## Outward shift of the neighbours, defect formation energy, density of states near the Fermi level and maximum shift of a host atom across point defects in crystals that contain phosphorus

Below are 9 point defects in crystals that contain phosphorus. For each, outward shift of the neighbours, defect formation energy, density of states near the Fermi level and maximum shift of a host atom were computed with PBE in VASP 6.6.1.

| crystal | crystal structure | defect | mean outward shift of neighbours (Å) | defect formation energy (eV) | DOS within 0.4 eV of the Fermi level (states/eV per atom) | max. shift of a host atom (Å) |
|---|---|---|---|---|---|---|
| GaB5PN5 | P3m1 | N-on-P antisite, cell of 48 atoms | -0.2 | -2.42 | 0.007 | 0.194 |
| In3AsPN | P3m1 | N vacancy, cell of 23 atoms | 0.0 | -0.15 | 0.192 | 0.517 |
| Ga2SbP | P3m1 | Sb-on-P antisite, cell of 36 atoms | 0.2 | 0.29 | 0.073 | 0.223 |
| Cu3P | P-3c1 | Cu-on-P antisite, cell of 24 atoms | 0.0 | 0.51 | 0.253 | 0.518 |
| Al5GaAs5P | P3m1 | P-on-Al antisite (site 2 of 5), cell of 36 atoms | 0.0 | 1.46 | 0.293 | 0.320 |
| InPt5P | P4/mmm | In-on-P antisite, cell of 28 atoms | 0.1 | 1.93 | 0.285 | 0.148 |
| Rh2P | antifluorite | P vacancy, cell of 23 atoms | 0.0 | 2.74 | 0.605 | 0.027 |
| Al2Ga4PN5 | P3m1 | Ga vacancy (site 2 of 4), cell of 35 atoms | 0.2 | 3.96 | 0.169 | 0.351 |
| B8PN7 | Cm | P-on-B antisite (site 4 of 8), cell of 48 atoms | 0.1 | 7.70 | 0.008 | 0.228 |

No crystal in the table exceeds the Cu-on-P antisite in Cu3P in maximum shift of a host atom, at 0.518 Å. None falls below the P vacancy in Rh2P, at 0.027 Å. Defect formation energy and maximum shift of a host atom show no clear relation in this table. These defect energies assume no charge and exchange of atoms with the pure elements.